Computed minimum direct gap and effective hole mass of crystals that contain indium

For 10 crystals that contain indium, I calculated the minimum direct gap and effective hole mass with PBE in FLEUR, and the results are in the table below. Unlike the other columns, the mean atomic mass is simply worked out from the formula.

```
crystal     structure  mean atomic mass (u)  minimum direct gap (eV)  hole mass (mₑ)
Sc3In2N5         R-3m                    43                     1.87             0.4
YSc6InN8         Cmmm                    37                     0.46             0.4
ScInO3            R3c                    42                     2.71             1.9
YSc2InN4         P4mm                    44                     0.44             0.4
Sc2InN3         P-3m1                    41                     2.13             0.4
Sc8AlInN10       R-3m                    32                     1.18             0.6
AlIn2As2P       I-4m2                    73                     0.44             0.1
AlGaInP3         P3m1                    51                     1.01             0.2
ScGaIn2O6          R3                    44                     2.38             2.1
GaInTeS            Pm                    86                     1.14             1.3
```

Taking the 7 crystals that contain scandium, the mean minimum direct gap is 1.60 eV, against 0.86 eV for the rest. Broadly speaking, a crystal with a larger effective hole mass also has a larger minimum direct gap, but the pattern is not strict. GaInTeS and Sc2InN3 go the other way. The effective hole mass is 1.3 mₑ for GaInTeS and 0.4 mₑ for Sc2InN3, so larger for GaInTeS, but the minimum direct gap of GaInTeS is smaller, 1.14 eV against 2.13 eV.